# Table of gap between filled and empty levels and outward shift of the neighbours for point defects in crystals that contain oxygen

Here we give the gap between filled and empty levels and outward shift of the neighbours of 12 point defects in crystals that contain oxygen. The values come from PBEsol calculations in VASP 6.6.1.

```
crystal,crystal structure,defect,gap between filled and empty levels (eV),mean outward shift of neighbours (Å)
GeSnO4,P-42_1m,"Sn vacancy, cell of 23 atoms",0.00,0.06
HfGe2SnO8,Cmm2,"O vacancy (site 4 of 4), cell of 23 atoms",1.33,-0.04
MgTiB2O6,R-3,"B vacancy, cell of 39 atoms",0.00,0.28
ZnCdSiO4,I2_12_12_1,"Zn-on-Si antisite, cell of 28 atoms",0.03,0.23
ScGaO3,R32,"Ga-on-Sc antisite, cell of 40 atoms",3.62,-0.07
W3MoO12,P4mm,"W vacancy (site 2 of 3), cell of 31 atoms",0.00,0.09
MgZn4O5,Cm,"O vacancy (site 3 of 5), cell of 29 atoms",2.05,-0.22
ZrHfO4,Pc,"Hf-on-Zr antisite, cell of 24 atoms",4.03,-0.01
WMoO6,P2_1,"Mo-on-W antisite (site 2 of 2), cell of 32 atoms",1.46,-0.01
CdO,wurtzite,"O vacancy, cell of 35 atoms",0.94,-0.24
Sr2ZrTiO6,I4/m,"O vacancy (6-fold site), cell of 29 atoms",0.00,0.06
Cu7AgO4,R-3m,"Cu vacancy (site 2 of 3), cell of 23 atoms",0.00,0.10
```

As a rule, the outward shift of the neighbours is smaller where the gap between filled and empty levels is larger. The rule does not always hold. Compare the Hf-on-Zr antisite in ZrHfO4 and the O vacancy in CdO: gap between filled and empty levels 4.03 eV and 0.94 eV, outward shift of the neighbours −0.01 Å and −0.24 Å. Here the crystal with the larger gap between filled and empty levels has the larger outward shift of the neighbours, against the trend.